This table contains calculated net spin moment per atom and lattice parameter a for 6 crystals of space group Fdd2 that contain cobalt. Method: PBE. Program: VASP 6.6.1. Mean atomic masses are taken from the formulas, not from the calculations.

```
crystal	net moment per atom (μB)	mean atomic mass (u)	a (Å)
FeCoSb4	0.2	100.30	11.527
CrCoSb4	0.4	99.66	11.709
Lu2AlCo2	0.0	98.96	9.581
CoAg	0.8	83.40	8.944
Sr2Co2Ge	0.3	73.15	9.678
CoPdB	0.0	58.72	8.501
```

The table shows a tendency for the lattice parameter a to be larger in crystals whose mean atomic mass is higher. An exception is FeCoSb4: its mean atomic mass is higher than that of CrCoSb4 (100.30 u against 99.66 u), but its lattice parameter a is smaller (11.527 Å against 11.709 Å). Across the table, the lattice parameter a ranges from 8.501 Å for CoPdB to 11.709 Å for CrCoSb4.